## Calculated Young's modulus, elastic constant C12, lattice parameter a and elastic constant C11 of crystals of space group Fm-3m that contain strontium

The table lists the Young's modulus, elastic constant C12, lattice parameter a and elastic constant C11 of 7 crystals of space group Fm-3m that contain strontium. All values were calculated with PBE in SIESTA 5.4.2.

| crystal | Young's modulus (GPa) | C12 (GPa) | a (Å) | C11 (GPa) |
|---|---|---|---|---|
| SrTi2PbO6 | 257.66 | 110.32 | 7.9176 | 303 |
| SrTi2SnO6 | 254.87 | 112.63 | 7.8825 | 304 |
| BaSrHf2O6 | 251.56 | 75.95 | 8.3619 | 323 |
| Sr2MgWO6 | 215.09 | 74.55 | 7.9945 | 248 |
| Sr2ZrPbO6 | 158.53 | 67.18 | 8.4705 | 266 |
| Sr2MgBiO6 | 134.88 | 48.69 | 8.3225 | 194 |
| BaSr3 | 27.19 | 12.84 | 9.4610 | 26 |

The elastic constant C12 tends to fall as the lattice parameter a rises. Some crystals do not follow this. BaSrHf2O6 has a larger lattice parameter a than Sr2MgWO6, at 8.3619 Å against 7.9945 Å. Yet its elastic constant C12 is higher, at 75.95 GPa against 74.55 GPa. Of all entries, BaSr3 shows the largest lattice parameter a (9.4610 Å). The smallest lattice parameter a belongs to SrTi2SnO6 (7.8825 Å).